**Table of density of states near the Fermi level and work function for films that contain tin**

I calculated the density of states near the Fermi level and work function for 15 films that contain tin with r2SCAN, using the unnamed code, and list the results below.

| crystal | crystal structure | film | DOS within 0.2 eV of the Fermi level (states/eV per atom) | work function (eV) |
|---|---|---|---|---|
| Ni3Sn(100) | Pmmn | 4.2 Å | 1.43 | 4.71 |
| Nb2VSn(010) | Ama2 | 7.3 Å | 1.01 | 4.52 |
| La2Ni2Sn(100) | P4/mbm | 3.7 Å | 0.92 | 2.32 |
| Nb4Sn3(101) | I4/mmm | 3.5 Å | 0.89 | 3.73 |
| InSn(110) | P4/mmm | 4.7 Å | 0.65 | 4.43 |
| Cu2Sn3(0001) | P6_3/mmc | 6.3 Å | 0.60 | 4.15 |
| Ni3Sn2(001) | Pnma | 12.3 Å | 0.60 | 4.68 |
| TaSn2(101) | I4/mcm | 10.8 Å | 0.52 | 4.36 |
| Al2Ni3Cu3Sn(110) | – | 12 Å, Sn at the surface | 0.48 | 4.38 |
| NiPdSn4(101) | P4/mmm | 11.0 Å | 0.48 | 4.36 |
| AuSn2(100) | Pbca | 3.5 Å | 0.42 | 4.52 |
| SiGe4Sn3(100) | – | 11 Å, Si at the surface | 0.41 | 4.27 |
| Si3Ge3Sn2C2(11-20) | R3m | 5.6 Å | 0.36 | 4.87 |
| Si3Sn2Pb3(11-20) | P3m1 | 6.6 Å | 0.26 | 4.34 |
| Si2GeSnC2(100) | I-4m2 | 6.9 Å | 0.22 | 4.57 |

At the top end of work function is Si3Ge3Sn2C2(11-20) with 4.87 eV. At the bottom end is La2Ni2Sn(100) with 2.32 eV. The work function and the density of states near the Fermi level do not follow each other in any clear way here. Although the work function of Ni3Sn(100) (4.71 eV) is close to that of Ni3Sn2(001) (4.68 eV), their values of density of states near the Fermi level, 1.43 states/eV per atom and 0.60 states/eV per atom, are well separated.